I calculated the band gaps of 18 crystals of space group Cm that contain selenium with LDA in GPAW 26.7.0, and the table below lists the results. The structures are not relaxed at this level. I took them from an r2SCAN+D3(BJ) relaxation done beforehand. The mean atomic mass is fixed by the formula, so it is not part of the calculated results.

| crystal | mean atomic mass (u) | band gap (eV) |
|---|---|---|
| W4Te3Se5 | 126 | 0.848 |
| Pt4TeSe7 | 122 | 0.000 |
| Y2Bi2Te3Se3 | 122 | 0.908 |
| Pt3TeSe4S | 118 | 0.000 |
| HfWSe4 | 113 | 0.000 |
| Sb4As2Te3Se | 110 | 0.000 |
| In6Te2Se3S | 101 | 0.259 |
| Sb4As2TeSe3 | 100 | 0.000 |
| WSeS | 98 | 0.977 |
| GaIn3Te2SeS | 98 | 0.266 |
| Re2Mo2Se7S | 96 | 0.000 |
| In8Te2Se3S3 | 94 | 0.249 |
| Sn6Se11S | 90 | 0.536 |
| ZrTiSn3Se10 | 86 | 0.000 |
| ZrHfSe2S2 | 82 | 0.444 |
| TiSnSe2S2 | 65 | 0.000 |
| Mo2SeS3 | 61 | 0.772 |
| TiSn3SeS7 | 59 | 0.339 |

I split the table: the 3 crystals that contain tungsten average 0.608 eV in band gap, the remaining ones 0.252 eV. There is no clear trend linking the band gap to the mean atomic mass across these rows.